Crystals that contain tellurium: shear modulus and density

We calculated the shear modulus and density of 11 crystals that contain tellurium with PET-OMat-S+D3(BJ), using UPET 0.3.1. The results are listed below.

```
crystal        structure  shear modulus (GPa)  density (g/cm³)
WMoTe2S2           P-6m2                 38.9            8.075
ScBi2SbTe3S3          Cm                 18.3            6.288
Al4TeSe2S            R3m                 17.9            3.536
W3MoTeSe4S3           Pm                 37.6            8.399
ZnPbTe2           P6_3mc                 10.2            6.427
Sb6Te8Se              Cm                 17.0            6.506
In3Sb3Te8Se           Cm                 13.2            6.678
Hg4TeSe3           P-43m                 13.6            7.834
Ga3Te2Se              Cm                 14.2            5.325
Al5Sb3Te3           Pmm2                 21.8            4.410
In4Sb4Te10SeS         P1                 10.6            6.527
```

Of all entries, WMoTe2S2 has the highest shear modulus (38.9 GPa) and ZnPbTe2 the lowest shear modulus (10.2 GPa). Knowing the shear modulus of a crystal in this table tells little about its density. The mean shear modulus is 24.7 GPa among the 5 crystals that contain sulfur and 15.0 GPa among the rest.